Table of volume per atom, bulk modulus and density, crystals of space group P-43m

The table holds calculated volume per atom, bulk modulus and density of 11 crystals of space group P-43m. Method: PBEsol. Program: GPAW. The mean atomic mass comes from the formula, not from the calculations.

\begin{tabular}{lrrrr}
\hline
crystal & volume per atom (Å³) & bulk modulus (GPa) & mean atomic mass (u) & density (g/cm³) \\
\hline
Hg4Te3Se & 33.09 & 44.37 & 158.02 & 7.931 \\
Nb4Co4Si3Ge & 14.58 & 206.89 & 63.69 & 7.252 \\
CdHg3S4 & 25.37 & 60.55 & 105.30 & 6.894 \\
Cd3HgSe4 & 28.27 & 52.61 & 106.71 & 6.268 \\
ZnCd3Te4 & 32.25 & 44.22 & 114.13 & 5.876 \\
ZnCd3Se4 & 26.48 & 55.85 & 89.81 & 5.632 \\
SiSn7 & 32.57 & 46.30 & 107.38 & 5.475 \\
Li3GaPbTe4 & 30.47 & 32.85 & 89.79 & 4.893 \\
ZnCd3S4 & 23.14 & 66.26 & 66.36 & 4.761 \\
Ca4H3F5 & 13.17 & 70.04 & 21.53 & 2.714 \\
Ca4H7F & 12.97 & 50.63 & 15.53 & 1.988 \\
\hline
\end{tabular}

Sorted by bulk modulus, the crystals show a mostly falling volume per atom. A crystal with a higher bulk modulus usually has a smaller volume per atom. Compare CdHg3S4 and Ca4H7F. For CdHg3S4, the bulk modulus is 60.55 GPa, for Ca4H7F it is 50.63 GPa. So the bulk modulus of CdHg3S4 is higher. But the volume per atom of CdHg3S4, 25.37 Å³, is larger than that of Ca4H7F, 12.97 Å³.